# Computed lattice parameter a, density and band gap for crystals of space group Pa-3 that contain oxygen

The lattice parameter a, density and band gap in this table came from LAK calculations run in VASP 6.6.1, one for each of the 10 crystals of space group Pa-3 that contain oxygen.

<table>
<tr><th>crystal</th><th>a (Å)</th><th>density (g/cm³)</th><th>band gap (eV)</th></tr>
<tr><td>PbO2</td><td>5.44</td><td>9.88</td><td>0.0</td></tr>
<tr><td>TlHO2</td><td>5.59</td><td>9.00</td><td>0.0</td></tr>
<tr><td>LuHO2</td><td>5.49</td><td>8.34</td><td>5.3</td></tr>
<tr><td>SnO2</td><td>5.14</td><td>7.37</td><td>1.7</td></tr>
<tr><td>GeO2</td><td>4.72</td><td>6.60</td><td>2.0</td></tr>
<tr><td>InHO2</td><td>5.37</td><td>6.34</td><td>2.5</td></tr>
<tr><td>SiO2</td><td>4.46</td><td>4.51</td><td>5.5</td></tr>
<tr><td>AlHO2</td><td>4.77</td><td>3.67</td><td>6.7</td></tr>
<tr><td>ScHO2</td><td>5.24</td><td>3.59</td><td>4.7</td></tr>
<tr><td>MgO2</td><td>4.84</td><td>3.30</td><td>4.8</td></tr>
</table>

When we lined up density against band gap, the crystals with a higher density mostly had a smaller band gap, though not in every case. One exception was LuHO2 against InHO2. LuHO2 had the higher density (8.34 g/cm³ against 6.34 g/cm³), yet its band gap was larger, 5.3 eV against 2.5 eV. In the series SiO2 4.51 g/cm³, GeO2 6.60 g/cm³, SnO2 7.37 g/cm³, PbO2 9.88 g/cm³, where only one element changed down a group, the density went up each time. For density, the range ran from 3.30 g/cm³ for MgO2 up to 9.88 g/cm³ for PbO2.